We calculated the change in volume per atom and distance to the site's neighbours of 16 point defects in crystals that contain gallium with r2SCAN. The runs were done in VASP. The table below collects the results.

```
crystal	crystal structure	defect	change in volume (%)	mean distance to neighbours (Å)
Ga3InAs2P2	R3m	Ge-doped, cell of 32 atoms	0.6	2.456
GaSb	zinc blende	25% Cd	4.2	2.761
ScAl2Ga3N6	Cm	5.56% C	0.7	2.031
Al5GaSb6	Cm	6.67% Si	0.0	2.662
Ga2In2As3P	R3m	16.7% Ge	0.0	2.608
Ga6As5P	P3m1	Zn-doped, cell of 36 atoms	-0.3	2.416
GaIn2Te2Se	P3m1	25% Pb	3.2	3.254
Sc3GaN4	R-3m	S-doped, cell of 32 atoms	3.4	2.391
AlGa2N3	Cmc2_1	16.7% O	2.2	2.013
LaGa2Pt3	P6/mmm	16.7% Al	-0.1	2.553
GaAs	Pa-3	12.5% Ge	1.0	2.553
LiGaO2	Pna2_1	Zn-doped, cell of 32 atoms	2.5	2.001
Al4GaInAs6	C222	S-doped, cell of 24 atoms	-0.6	2.465
AlGa4InP6	R3	Pb-doped, cell of 24 atoms	3.9	2.673
GaB2As3	P3m1	Zn-doped, cell of 48 atoms	1.7	2.325
Ga5InSb4As2	P3m1	Si-doped, cell of 36 atoms	-0.6	2.462
```

The distance to the site's neighbours spans from 2.001 Å for Zn-doped LiGaO2 to 3.254 Å for GaIn2Te2Se with 25% Pb. In this set, the change in volume per atom does not follow the distance to the site's neighbours in any clear way. We separate the 3 crystals that contain nitrogen from the rest. Their mean distance to the site's neighbours is 2.145 Å, against 2.553 Å for the others.